**Results for crystals of space group R-3m: volume per atom and density of states near the Fermi level**

Calculations with PBE+D3(BJ), performed in VASP, provide the volume per atom and density of states near the Fermi level of the 15 crystals of space group R-3m tabulated below.

| crystal | volume per atom (Å³) | DOS within 0.2 eV of the Fermi level (states/eV per atom) |
|---|---|---|
| Mo2N | 11.8 | 0.57 |
| Ta4C3 | 12.2 | 0.29 |
| Mo2PS2 | 15.8 | 0.64 |
| InCu | 17.6 | 0.36 |
| P5Br2 | 19.0 | 0.38 |
| Bi2TeO2 | 21.5 | 0.17 |
| PdTe | 22.0 | 0.52 |
| AlSb | 22.5 | 0.43 |
| Pt2Te3 | 23.3 | 0.28 |
| SrGaAg2 | 23.6 | 0.51 |
| Sc2Bi2S3 | 24.3 | 0.85 |
| TaTe2 | 25.9 | 0.64 |
| Hf3Te4 | 26.8 | 0.78 |
| Bi3Se4 | 28.3 | 0.40 |
| In2Bi2Te3 | 31.2 | 0.38 |

Within this set, the density of states near the Fermi level shows no evident dependence on the volume per atom.